### Surface energy, ionisation energy and band gap of films that contain germanium

For 6 films that contain germanium, the surface energy, ionisation energy and band gap given here were computed at the PBE level using the unnamed code.

```
crystal          crystal structure    film  surface energy (J/m²)  ionisation energy (eV)  band gap (eV)
CaMgGe(110)           half-Heusler  14.4 Å                  0.698                    3.65           0.66
Si2Ge5C3(11-20)                R3m   6.9 Å                  0.595                    4.54           0.22
Si2GeC(100)                 Pmn2_1  12.4 Å                  1.239                    4.98           0.25
Ge3N4(0001)                 P6_3/m   7.8 Å                  1.921                    5.93           0.70
BaLi2GeS4(100)               I-42m  10.0 Å                  0.414                    6.12           2.27
SiGeO4(001)                   P2_1   7.1 Å                  1.404                    8.08           2.89
```

Among the crystals listed, SiGeO4(001) has the largest band gap, at 2.89 eV, while Si2Ge5C3(11-20) has the smallest, at 0.22 eV. Taken as a whole, the entries with a larger band gap also show a higher ionisation energy in most cases. The trend does not hold for CaMgGe(110) and Si2Ge5C3(11-20). Although the band gap of CaMgGe(110) is larger (0.66 eV compared with 0.22 eV), its ionisation energy of 3.65 eV is lower than the 4.54 eV of Si2Ge5C3(11-20).